This record gives calculated elastic constant C13, maximum zone-centre phonon frequency without LO shift, volume per atom and elastic constant C11 for 9 crystals of space group P3m1. The calculations were run in MACE with MACE-MPA-0.

| crystal | C13 (GPa) | max. phonon at Γ, no LO shift (cm⁻¹) | volume per atom (Å³) | C11 (GPa) |
|---|---|---|---|---|
| CoPb2TeSe2 | 41.61 | 178 | 25.2 | 76 |
| CuPdSnBi | 52.68 | 188 | 21.3 | 97 |
| CoNi2Cu | 91.62 | 273 | 11.1 | 307 |
| V3CrMoN5 | 171.47 | 468 | 8.9 | 487 |
| VMoSiC | 126.61 | 555 | 12.0 | 278 |
| HfNb2SiC2 | 142.85 | 566 | 13.7 | 337 |
| HfMo2SiC2 | 140.31 | 573 | 12.9 | 330 |
| Ta2VMoC2 | 180.96 | 599 | 12.8 | 492 |
| ScAlInN3 | 101.97 | 615 | 11.0 | 376 |

The maximum zone-centre phonon frequency without LO shift was highest for ScAlInN3 (615 cm⁻¹) and lowest for CoPb2TeSe2 (178 cm⁻¹). A higher maximum zone-centre phonon frequency without LO shift mostly went together with a higher elastic constant C11. Against the tendency, HfMo2SiC2 shows a higher maximum zone-centre phonon frequency without LO shift than V3CrMoN5 (573 cm⁻¹ vs. 468 cm⁻¹), while its elastic constant C11 is lower (330 GPa vs. 487 GPa). Averaged over the 4 crystals that contain carbon, the maximum zone-centre phonon frequency without LO shift was 573 cm⁻¹. For the rest it was 344 cm⁻¹.